Crystals of space group Cm: calculated density and volume per atom

The table below lists density and volume per atom for 14 crystals of space group Cm. All values were calculated with PBE in GPAW 26.7.0.

```
crystal         density (g/cm³)  volume per atom (Å³)
Ta2AsP                    11.58                16.769
Si2SnPb5                   7.03                35.767
Zn6Te5S                    5.32                27.643
AlIn5Sb6                   5.26                35.051
TaSi4C5                    5.17                11.348
Ga5In2As7                  5.14                25.455
Al3Ga3BiSb3As2             4.98                28.170
In4AsP3                    4.82                27.025
Si5Ge8Sn3                  4.53                24.695
GaCd2CuS4                  4.46                22.633
Al2GaBAs4                  4.16                21.639
Mg3CdTe4                   4.15                34.794
Al6SbAs3P2                 3.35                23.585
Al2GaP3                    2.85                21.057
```

The density ranges from 2.85 g/cm³ for Al2GaP3 to 11.58 g/cm³ for Ta2AsP. The volume per atom does not follow the density in any obvious way here. The density follows from the mean atomic mass in u divided by the volume per atom in Å³, times 1.6605 for g/cm³. The density hardly separates Al2GaBAs4 (4.16 g/cm³) from Mg3CdTe4 (4.15 g/cm³), whereas the volume per atom does (21.639 Å³ versus 34.794 Å³).